# Computed values: substitution energy and density of states near the Fermi level of point defects in crystals that contain zirconium

The table below lists the substitution energy and density of states near the Fermi level of 13 point defects in crystals that contain zirconium, all calculated with PBEsol in GPAW.

| crystal | crystal structure | defect | substitution energy (eV) | DOS within 0.4 eV of the Fermi level (states/eV per atom) |
|---|---|---|---|---|
| ZrHfN2 | P4/mmm | V-doped, cell of 32 atoms | 1.973 | 0.3 |
| MgZrInC | P-6m2 | B-doped, cell of 32 atoms | 1.035 | 0.3 |
| Zr2TaNbN4 | Pmm2 | Pb-doped, cell of 32 atoms | 6.493 | 0.3 |
| ZrTiSi4 | F222 | Hf-doped, cell of 36 atoms | 0.142 | 0.4 |
| ZrTiH4 | C2/m | W-doped, cell of 24 atoms | 2.408 | 0.4 |
| NaZrAl4 | Pm | Zn-doped, cell of 24 atoms | 0.222 | 0.5 |
| ZrAu2 | I4/mmm | Cu-doped, cell of 27 atoms | 0.816 | 0.5 |
| ZrTi2PtSi4 | Pm | Al-doped, cell of 32 atoms | 0.159 | 0.6 |
| Zr2Cu | I4/mmm | Au-doped, cell of 27 atoms | -0.808 | 0.7 |
| YZrHCl | R3m | Sc-doped, cell of 28 atoms | -0.137 | 0.9 |
| ZrAg | R-3m | Sc-doped, cell of 32 atoms | -0.042 | 0.9 |
| Zr3Hf | P6_3/mmc | Ta-doped, cell of 24 atoms | 0.686 | 1.1 |
| ZrV2 | cubic Laves | Ta-doped, cell of 24 atoms | -0.290 | 1.7 |

Next, compare density of states near the Fermi level and substitution energy. In this table, a higher density of states near the Fermi level usually goes along with a lower substitution energy. Exceptions do occur, such as Ta-doped Zr3Hf compared with Hf-doped ZrTiSi4. With 1.1 states/eV per atom against 0.4 states/eV per atom, Ta-doped Zr3Hf has the higher density of states near the Fermi level, but its substitution energy (0.686 eV) is higher than that of Hf-doped ZrTiSi4 (0.142 eV). The defects are neutral, and their energies are for atoms exchanged with the pure elements.